## Table of ionisation energy and minimum direct gap for films with (001) faces

For each of 10 films with (001) faces, the table shows the ionisation energy and minimum direct gap. These figures were computed with PBE, using Quantum ESPRESSO 7.5.

```
crystal,crystal structure,film,ionisation energy (eV),minimum direct gap (eV)
CO2(001),P4_12_12,16.9 Å,9.2,5.79
SiGeO4(001),P2_1,14.3 Å,8.1,2.61
NaF(001),rock salt,7.0 Å,6.8,5.54
ZrTiO4(001),P2/c,5.2 Å,6.2,3.02
MgSiO3(001),C2/c,9.9 Å,6.2,3.14
Si(001),diamond,"9.6 Å, H-capped",5.1,1.32
NaH(001),rock salt,21.6 Å,4.2,3.74
SnTe(001),rock salt,9.6 Å,4.2,0.31
Mg2ZnO3(001),Immm,4.5 Å,3.9,0.42
SrO(001),rock salt,7.8 Å,3.6,2.34
```

The ionisation energy mostly follows the minimum direct gap. A larger minimum direct gap usually comes with a higher ionisation energy. Not every crystal fits. NaH(001) has the larger minimum direct gap (3.74 eV, against 2.61 eV for SiGeO4(001)) but the lower ionisation energy (4.2 eV, against 8.1 eV). The minimum direct gap is largest for CO2(001), at 5.79 eV, and smallest for SnTe(001), at 0.31 eV.